## Results for crystals of three elements, density, band gap and volume per atom

Here are the calculated density, band gap and volume per atom for 8 crystals of three elements, obtained with vdW-DF-cx+U in VASP. The mean atomic mass in the table is not a calculated result. It follows from the formula.

```
crystal  structure  density (g/cm³)  band gap (eV)  volume per atom (Å³)  mean atomic mass (u)
CaCO3         R-3c             2.71           5.07                  12.3                  20.0
MgCO3         R-3c             3.00           5.03                   9.3                  16.9
ZrW2O8       P-3m1             5.46           3.42                  16.2                  53.4
ZrMo2O8      P-3m1             3.81           3.34                  16.3                  37.4
MgZnO2        Cmmm             4.16           2.42                  12.1                  30.4
KLuTe2        R-3m             5.81           1.21                  33.5                 117.3
ZnCdTe2        R3m             5.78           0.84                  31.1                 108.2
ZnCdO2         R3m             6.53           0.22                  13.3                  52.4
```

The band gap ranges from 0.22 eV for ZnCdO2 to 5.07 eV for CaCO3. There is a tendency for the density to be lower in crystals whose band gap is larger. An exception is ZrW2O8: its band gap is larger than that of ZrMo2O8 (3.42 eV against 3.34 eV), yet its density is higher (5.46 g/cm³ against 3.81 g/cm³).